# Distance to the site's neighbours and change in volume per atom of point defects in crystals that contain carbon

This table covers 6 point defects in crystals that contain carbon. For each crystal it gives the distance to the site's neighbours and change in volume per atom. The values come from calculations with PW91, run in SIESTA 5.4.2.

| crystal | crystal structure | defect | mean distance to neighbours (Å) | change in volume (%) |
|---|---|---|---|---|
| CaC2 | C2/c | N-doped, cell of 24 atoms | 1.216 | -1.964 |
| Si4PbC5 | I-4 | 5% N | 1.981 | -0.348 |
| Hf4NbC5 | I4/mmm | 20% O | 2.349 | -0.342 |
| SiC | P3m1 | 5% B | 1.967 | 1.142 |
| CaH2CClO3 | C2/m | Br-doped, cell of 32 atoms | 2.166 | 1.323 |
| Y3C2I | P-3m1 | P-doped, cell of 24 atoms | 2.710 | 2.679 |

In most cases, the crystal with the larger change in volume per atom also has the larger distance to the site's neighbours. Compare SiC with 5% B with Si4PbC5 with 5% N. The change in volume per atom is larger for SiC with 5% B (1.142 % against -0.348 %). The distance to the site's neighbours is smaller for SiC with 5% B (1.967 Å against 1.981 Å). This runs against the tendency.